The table lists the elastic constant C13, shear modulus and elastic constant C33 of 8 crystals of space group P-4m2, as calculated with PET-OMat-S in UPET.

\begin{tabular}{lrrr}
\hline
crystal & C13 (GPa) & shear modulus (GPa) & C33 (GPa) \\
\hline
V3Ga2Fe3N2 & 72 & 68 & 286.90 \\
Lu2FeRuSi2 & 72 & 58 & 148.64 \\
Ti3C2F & 79 & 50 & 186.21 \\
FeNi3PtRu3 & 165 & 111 & 300.06 \\
ZnBeS2 & 60 & 45 & 125.12 \\
ZnHgSe2 & 40 & 19 & 64.46 \\
MgHgS2 & 46 & 17 & 61.73 \\
TiV3Mn8 & 170 & 59 & 264.06 \\
\hline
\end{tabular}

Of all crystals listed, FeNi3PtRu3 has the highest shear modulus (111 GPa), while MgHgS2 has the lowest (17 GPa). In most cases, the crystals with a higher shear modulus are also those with a higher elastic constant C33. An exception is found in Lu2FeRuSi2 and Ti3C2F: although the shear modulus of Lu2FeRuSi2 is higher (58 GPa against 50 GPa), its elastic constant C33 is lower than that of Ti3C2F (148.64 GPa against 186.21 GPa). Among the crystals listed, 3 contain iron. Their mean shear modulus is 79 GPa, compared with 38 GPa for the rest.